## Density of states near the Fermi level, work function and net spin moment per atom across films with (0001) faces

The table lists the density of states near the Fermi level, work function and net spin moment per atom of 8 films with (0001) faces, calculated with LDA in VASP. Before these calculations, PBEsol relaxes the crystal structures.

| crystal | crystal structure | film | DOS within 0.2 eV of the Fermi level (states/eV per atom) | work function (eV) | net moment per atom (μB) |
|---|---|---|---|---|---|
| Ni(0001) | hcp | 22.1 Å | 2.042 | 5.491 | 0.600 |
| Co3Si(0001) | P6_3/mmc | 7.9 Å | 1.513 | 5.241 | 0.791 |
| CoRu(0001) | – | 9 Å, Co at the surface | 1.374 | 5.000 | 0.707 |
| VGe2(0001) | P6_222 | 6.6 Å | 1.114 | 4.534 | 0.241 |
| Fe3Ge(0001) | P6_3/mmc | 8.3 Å | 1.036 | 5.032 | 1.508 |
| Fe2O3(0001) | R-3c | 6.6 Å | 0.999 | 4.719 | 0.929 |
| CrSn2(0001) | P6_422 | 12.4 Å | 0.911 | 4.378 | 0.823 |
| Fe3Sn(0001) | P6_3/mmc | 8.5 Å | 0.764 | 4.848 | 1.604 |

In most pairs of crystals, the one with the larger net spin moment per atom has the lower density of states near the Fermi level. Co3Si(0001) breaks the pattern relative to VGe2(0001). Its net spin moment per atom is larger (0.791 μB against 0.241 μB), and still its density of states near the Fermi level is higher (1.513 states/eV per atom against 1.114 states/eV per atom).

Ni(0001) has the highest density of states near the Fermi level in the table, 2.042 states/eV per atom, and Fe3Sn(0001) the lowest, 0.764 states/eV per atom. Of the crystals, 3 contain iron. Their mean density of states near the Fermi level is 0.933 states/eV per atom, compared with 1.391 states/eV per atom for the rest.